**Elemental crystals and their calculated density and volume per atom**

The following table gives calculated values of density and volume per atom for 9 elemental crystals. The calculations were carried out in ABACUS at the PBE level.

```
crystal	structure	density (g/cm³)	volume per atom (Å³)
Fe	bcc	8.1	11.4
Re	hcp	20.7	14.9
Au	fcc	18.3	17.9
Hf	bcc	13.3	22.3
Cd	hcp	8.1	23.0
Zr	bcc	6.6	23.1
Ge	diamond	5.0	23.9
Sb	R-3m	6.3	32.2
K	bcc	0.9	73.8
```

A general tendency emerges from the data, in that a lower density is usually found in crystals with a larger volume per atom. An exception to the trend appears when Au is compared with Fe. The volume per atom of Au, 17.9 Å³, is larger than that of Fe, 11.4 Å³, and still its density is higher, 18.3 g/cm³ against 8.1 g/cm³. Although Au has the larger volume per atom, it is the denser of the two, because its atoms are heavier on average: 197 u against 56 u for Fe. As density is the mean atomic mass divided by the volume per atom, this difference in mass accounts for the result.